The values in the table were obtained from LDA calculations in GPAW 26.7.0 and cover the Debye temperature and shear modulus of 7 crystals of space group P-43m.

```
crystal,elastic Debye temperature (K),shear modulus (GPa)
In4SbAs3,228.4,26
Zn3HgSe4,234.1,26
Y3ScPt4Sb4,284.0,57
Ga3InAs4,306.7,39
NbCu3S4,323.2,31
Si7Sn,501.9,54
SiSn3C4,559.8,107
```

The Debye temperature and the shear modulus mostly rose together: crystals with a higher Debye temperature generally showed a higher shear modulus. Comparing NbCu3S4 with Y3ScPt4Sb4 went against the tendency: the Debye temperature of NbCu3S4 was higher (323.2 K against 284.0 K), yet its shear modulus was lower (31 GPa against 57 GPa).